The band gap, electron affinity and ionisation energy of 16 films that contain gallium are collected here. Each value is the result of a calculation with PBEsol in VASP.

```
crystal              crystal structure                     film  band gap (eV)  electron affinity (eV)  ionisation energy (eV)
Al5GaN6(10-10)                    P31m                    9.4 Å          2.818                   3.074                   5.892
LiGaS2(100)                     Pna2_1                    6.5 Å          2.473                   3.518                   5.990
GaB2N3(100)                       Imm2                    8.2 Å          2.147                   3.713                   5.859
GaIn3As2P2(010)                     Cm                    4.2 Å          1.620                   3.662                   5.282
GaN(110)                   zinc blende                   20.7 Å          1.548                   4.265                   5.813
Al2GaInP4(11-20)                  P3m1                    9.8 Å          1.504                   4.000                   5.504
Ga5In3Bi2N10(11-20)                  –   8 Å, Bi at the surface          1.438                   3.261                   4.699
ScGa2InN4(11-20)                  P3m1                    5.0 Å          0.986                   3.859                   4.845
AlGa2In3As3P3(010)                  Cm                   12.2 Å          0.960                   4.079                   5.039
Ga2In2As3P(010)                     Cm                   10.3 Å          0.766                   4.200                   4.966
Ga5As2P3(110)                        –  10 Å, As at the surface          0.715                   4.298                   5.013
GaIn3N4(010)                        Cm                    6.9 Å          0.684                   4.773                   5.457
AlGaInP3(11-20)                   P3m1                    5.9 Å          0.508                   4.954                   5.462
GaCuTeS(11-20)                     R3m                    6.0 Å          0.278                   4.672                   4.950
GaIn2AsN2(11-20)                  P3m1                    7.2 Å          0.267                   4.483                   4.750
AlGa2In2P5(010)                   Imm2                    6.0 Å          0.176                   5.021                   5.198
```

At one end of the band gap column stands Al5GaN6(10-10) with 2.818 eV. At the other end stands AlGa2In2P5(010) with 0.176 eV. In most pairs of crystals, the one with the larger electron affinity has the smaller band gap. Not every crystal fits. GaB2N3(100) has the larger electron affinity (3.713 eV, against 3.261 eV for Ga5In3Bi2N10(11-20)) but the larger band gap (2.147 eV, against 1.438 eV). Of the crystals listed, 10 contain indium. Their mean band gap is 0.891 eV, while the remaining crystals average 1.663 eV.